**Computed Young's modulus and transverse speed of sound in a set of crystals that contain selenium**

Calculations with MACE-MPA-0+D3(BJ) in MACE gave the Young's modulus and transverse speed of sound of 15 crystals that contain selenium, which are collected in the table.

```
crystal              Young's modulus (GPa)  transverse speed of sound (km/s)
ZrSiSe (P4/nmm)                     238.02                             4.022
TeSeO6 (P2_1/c)                     210.21                             3.929
BaSe (rock salt)                     62.34                             2.224
Na2Sb2TeSe3 (Pm)                     50.78                             1.968
LiGaSe2 (I-42d)                      49.49                             2.112
MgSe (zinc blende)                   47.68                             2.319
Zn2Cd2TeSe2S (P3m1)                  44.96                             1.768
Mg2AlAgSe4 (I-42m)                   43.19                             1.957
LiGa2AgSe4 (I-4)                     41.24                             1.751
Cd5Hg3Te6SeS (P1)                    33.41                             1.381
Cd4Hg4Te6SeS (Pmm2)                  33.29                             1.352
MgCd4Te2Se3 (R3m)                    33.19                             1.527
Hg7Te5SeS (Cm)                       31.83                             1.230
CdHgSeS (P3m1)                       30.62                             1.307
NbAg3Se4 (P-43m)                     26.28                             1.364
```

Of all entries, ZrSiSe has the highest Young's modulus (238.02 GPa) and NbAg3Se4 the lowest (26.28 GPa). A higher transverse speed of sound mostly goes together with a higher Young's modulus in this table. Against the tendency, MgSe shows a higher transverse speed of sound than Na2Sb2TeSe3 (2.319 km/s against 1.968 km/s) together with a lower Young's modulus (47.68 GPa against 50.78 GPa).